## Calculated band gap, formation energy and volume per atom of crystals of space group Pm that contain selenium

For 15 crystals of space group Pm that contain selenium we collect here the band gap, formation energy and volume per atom, obtained from calculations with r2SCAN+rVV10 in VASP 6.6.1.

```
crystal       band gap (eV)  formation energy (eV/atom)  volume per atom (Å³)
Pb4Bi4Te5Se5           0.85                     -0.4321                 31.77
Pb8Te3Se4S             0.56                     -0.5851                 30.94
Ge2Sb4Te7Se            0.28                     -0.1165                 30.65
Zr3WTe7Se              0.00                     -0.7476                 29.35
Sn8Te3Se4S             0.78                     -0.3922                 28.97
Sn4TeSe3               0.69                     -0.4189                 28.46
Ge2BiSb3Se8            0.00                     -0.0821                 27.28
Ta2Mo2Te7Se            0.00                     -0.3913                 25.77
WMo3Te7Se              0.00                     -0.2755                 25.60
Ge8Te3Se4S             0.80                     -0.1317                 25.15
TiSn3Se7S              0.00                     -0.6484                 25.05
Sn4Te2Se3O3            0.00                     -0.6547                 23.98
HfSeS                  0.78                     -1.7186                 23.77
WTeSe                  0.89                     -0.3185                 23.32
W4TeSe4S3              1.03                     -0.6666                 20.54
```

In this table, the formation energy and the volume per atom show no clear relation to each other. In the series Ge8Te3Se4S 25.15 Å³, Sn8Te3Se4S 28.97 Å³, Pb8Te3Se4S 30.94 Å³, only one element changes, moving down a group of the periodic table, and the volume per atom rises at every step. In this set, no crystal exceeds Pb4Bi4Te5Se5 in volume per atom (31.77 Å³), and none falls below W4TeSe4S3 (20.54 Å³).

These results say nothing about whether the crystals can all be made. Some of them exist only on paper.